For 14 crystals that contain rubidium, the minimum direct gaps given below were calculated with PBE using CP2K 2026.2. The mean atomic mass needs no calculation beyond the formula itself.

```
crystal            structure  mean atomic mass (u)  minimum direct gap (eV)
RbZnF3      cubic perovskite                 41.57                     4.77
Rb2HfCl6               Fm-3m                 62.46                     4.15
Rb2Al2SO3               R-3m                 38.12                     3.08
RbIO4                 I4_1/a                 46.06                     2.68
Rb3NbSe4               I-42m                 83.15                     1.99
Rb2Zr2O5              P4/mmm                 48.15                     1.91
Cs2RbPb3I9             P-3m1                141.00                     1.39
RbScCdN2               P-4m2                 54.17                     1.33
Rb3VSe4                I-42m                 77.90                     1.31
Rb2PtBr6               Fm-3m                 93.94                     1.17
Rb2SnBr6               Fm-3m                 85.45                     1.04
Rb5NaSe3               P-62m                 76.36                     1.03
RbCdGeAs2                P-1                 84.07                     0.77
Rb5AuSe3               P-62m                 95.69                     0.67
```

Comparing any two crystals, the one with the higher mean atomic mass usually has the smaller minimum direct gap. The tendency does not hold for Cs2RbPb3I9 and Rb5NaSe3. Although Cs2RbPb3I9 has the higher mean atomic mass, 141.00 u compared with 76.36 u, its minimum direct gap of 1.39 eV is larger than the 1.03 eV of Rb5NaSe3. The minimum direct gap ranges from 0.67 eV for Rb5AuSe3 to 4.77 eV for RbZnF3.